# Band gap, surface energy and ionisation energy of films that contain selenium

Here we have 11 films that contain selenium, and for each one the band gap, surface energy and ionisation energy were calculated with r2SCAN, using VASP.

\begin{tabular}{lrrrrr}
\hline
crystal & crystal structure & film & band gap (eV) & surface energy (J/m²) & ionisation energy (eV) \\
\hline
Pb2TeSe(001) & C2/m & 21.8 Å & 0.78 & 0.3 & 4.2 \\
Cd2Pb3Se5(010) & C2/m & 6.0 Å & 1.51 & 0.2 & 4.9 \\
Cd5Te4Se(100) & I-4m2 & 6.8 Å & 1.68 & 0.3 & 5.5 \\
In4CdP4Se(11-20) & R3m & 8.4 Å & 1.54 & 0.6 & 5.5 \\
MgHgTeSe(11-20) & R3m & 6.7 Å & 1.76 & 0.3 & 5.5 \\
ZnPbSeS(10-10) & P6\_3mc & 6.8 Å & 2.30 & 0.2 & 5.6 \\
Cd4Te2SeS(11-20) & R3m & 4.4 Å & 2.37 & 0.2 & 5.8 \\
Cd4TeSeS2(010) & Cm & 10.7 Å & 1.79 & 0.3 & 5.9 \\
ZnCd2Se2S(100) & I-4m2 & 10.5 Å & 1.83 & 0.4 & 5.9 \\
MgZnSe2(110) & I-42d & 6.2 Å & 2.89 & 0.5 & 6.1 \\
LuAgSe2(001) & P2\_12\_12\_1 & 6.7 Å & 2.71 & 0.5 & 6.5 \\
\hline
\end{tabular}

MgZnSe2(110) comes out with the largest band gap in the table, 2.89 eV, while Pb2TeSe(001) has the smallest, 0.78 eV. Looking across the table, a larger band gap tends to come with a higher ionisation energy. An exception is ZnPbSeS(10-10): its band gap is larger than that of Cd4TeSeS2(010) (2.30 eV against 1.79 eV), yet its ionisation energy is lower (5.6 eV against 5.9 eV).